Using LDA in Quantum ESPRESSO, I worked out the density and net spin moment per atom for 7 crystals of four elements, and these calculated values make up the table below.

| crystal | density (g/cm³) | net moment per atom (μB) |
|---|---|---|
| MnAuC2O6 (R-3) | 6.04 | 0.4 |
| Sr2FeCoO6 (Fm-3m) | 6.18 | 0.5 |
| CrAgTeS (R3m) | 6.65 | 0.7 |
| Sr2RuPbO6 (I4/m) | 7.31 | 0.2 |
| CaTaCo5Ni5 (Cmm2) | 9.36 | 0.6 |
| Fe4CoNiPd2 (R3m) | 9.71 | 1.8 |
| MnNiPdPt (Pmmm) | 13.46 | 1.1 |

Looking at the density, the two ends of the range are MnNiPdPt at 13.46 g/cm³ and MnAuC2O6 at 6.04 g/cm³. Broadly speaking, the net spin moment per atom and the density rise together, though there are some exceptions. Sr2FeCoO6 and Sr2RuPbO6 are a case where the tendency fails, since Sr2FeCoO6 has the larger net spin moment per atom (0.5 μB compared with 0.2 μB) but a density that is lower (6.18 g/cm³ compared with 7.31 g/cm³). If the table is split into the 3 crystals that contain nickel and the remainder, the mean density is 10.84 g/cm³ for the first group and 6.54 g/cm³ for the second.

The calculations say nothing about whether all these crystals can be made, and a number of them exist only on paper.